## Minimum direct gap and electron affinity calculated for films that contain gallium

The following table contains calculated values of minimum direct gap and electron affinity for 6 films that contain gallium. The calculations were carried out in CP2K 2026.2 with PBE+D3(BJ). A different method, LDA, had been used to relax the crystal structures before these calculations were made.

| crystal | crystal structure | film | minimum direct gap (eV) | electron affinity (eV) |
|---|---|---|---|---|
| Al3GaO6(0001) | – | 9 Å, Ga at the surface | 4.03 | 2.197 |
| La2AlGaO6(11-20) | R-3 | 5.4 Å | 3.57 | 2.450 |
| Al3GaSbAs3(010) | Cm | 4.1 Å | 1.83 | 3.770 |
| GaInSb2(11-20) | R3m | 8.9 Å | 0.99 | 3.865 |
| GaB2AsN2(010) | Cm | 7.5 Å | 1.40 | 3.902 |
| GaAlAs2(010) | Cm | 6.0 Å | 0.98 | 4.322 |

The largest electron affinity in the table is found for GaAlAs2(010) (4.322 eV), and the smallest electron affinity for Al3GaO6(0001) (2.197 eV). It can be seen that minimum direct gap and electron affinity mostly run in opposite directions: the crystals with a larger minimum direct gap usually have a smaller electron affinity. Not all crystals follow the trend, as GaB2AsN2(010) and GaInSb2(11-20) show. The minimum direct gap is larger for GaB2AsN2(010) (1.40 eV versus 0.99 eV), but the electron affinity of GaB2AsN2(010), 3.902 eV, is larger than that of GaInSb2(11-20), 3.865 eV. For the 3 crystals that contain arsenic, the electron affinity averages 3.998 eV. The remaining crystals average 2.837 eV.